This table covers 13 point defects in crystals that contain barium. Their maximum gap near the Fermi level, change in volume per atom and maximum atomic spin moment were calculated with r2SCAN using VASP 6.6.1.

```
crystal	crystal structure	defect	max. gap near the Fermi level (eV)	change in volume (%)	max. spin moment of an atom (μB)
BaCl2	fluorite	Y-doped, cell of 24 atoms	5.4	-3.4	0.66
BaIF	P4/nmm	S-doped, cell of 24 atoms	3.2	3.6	0.39
BaWO4	I4_1/a	Cl-doped, cell of 24 atoms	2.9	3.3	0.70
BaH2	Pnma	Y-doped, cell of 24 atoms	2.6	-6.2	0.04
BaTiO3	P4mm	12.5% Mg	2.5	0.9	0.21
BaSi6N8	Imm2	12.5% C	2.3	2.5	0.34
Ba2HfTiO6	Fm-3m	V-doped, cell of 40 atoms	1.8	-0.5	0.98
BaSrTi2O6	P4mm	4.17% N	1.6	0.3	0.47
BaSi6N8O	Imm2	V-doped, cell of 32 atoms	1.3	2.2	0.96
Ba3HfTi2O9	Amm2	5.56% N	1.1	0.6	0.55
Ba2ZrPbO6	I4/m	8.33% N	0.9	1.2	0.59
BaSnO3	cubic perovskite	25% Au	0.7	-0.6	0.47
Ba6Ni5O15	R32	Pd-doped, cell of 26 atoms	0.7	2.1	1.62
```

S-doped BaIF shows the largest change in volume per atom in the table (3.6 %), while Y-doped BaH2 shows the smallest (−6.2 %). The maximum atomic spin moment gives little guide to the change in volume per atom here.